Band gaps of crystals that contain aluminium from calculation

In a series of VASP 6.6.1 calculations with optB86b-vdW, the band gaps were determined for 8 crystals that contain aluminium, and the table summarizes the outcome. Before these calculations, the crystal structures had been relaxed with rev-vdW-DF2. The mean atomic mass in the table is not a result of the calculations but follows directly from the chemical formula.

| crystal | structure | band gap (eV) | mean atomic mass (u) |
|---|---|---|---|
| AlBN2 | Pmm2 | 2.7 | 16.45 |
| AlB2N3 | Cm | 2.1 | 15.10 |
| AlBN2 | P-3m1 | 2.0 | 16.45 |
| AlB2P3 | Cmcm | 0.6 | 23.59 |
| AlBP2 | Pmm2 | 0.5 | 24.93 |
| AlBAs2 | Pmm2 | 0.4 | 46.91 |
| AlB3As2N2 | Pmm2 | 0.4 | 29.66 |
| Al4GeC2 | R3m | 0.0 | 29.23 |

At the upper end of the band gap values stands AlBN2 (Pmm2) with 2.7 eV, and at the lower end stands Al4GeC2 with 0.0 eV. A general tendency emerges from the data, in that a smaller band gap is usually found in crystals with a higher mean atomic mass. An exception to the trend appears when AlBAs2 is compared with Al4GeC2. The mean atomic mass of AlBAs2, 46.91 u, is higher than that of Al4GeC2, 29.23 u, and still its band gap is larger, 0.4 eV against 0.0 eV. Along the series AlBN2 (Pmm2) 2.7 eV, AlBP2 0.5 eV, AlBAs2 0.4 eV, in which a single element is replaced by the next heavier member of its group, the band gap falls at every step. Averaged over the 4 crystals that contain nitrogen, the band gap comes to 1.8 eV, compared with 0.4 eV for the others.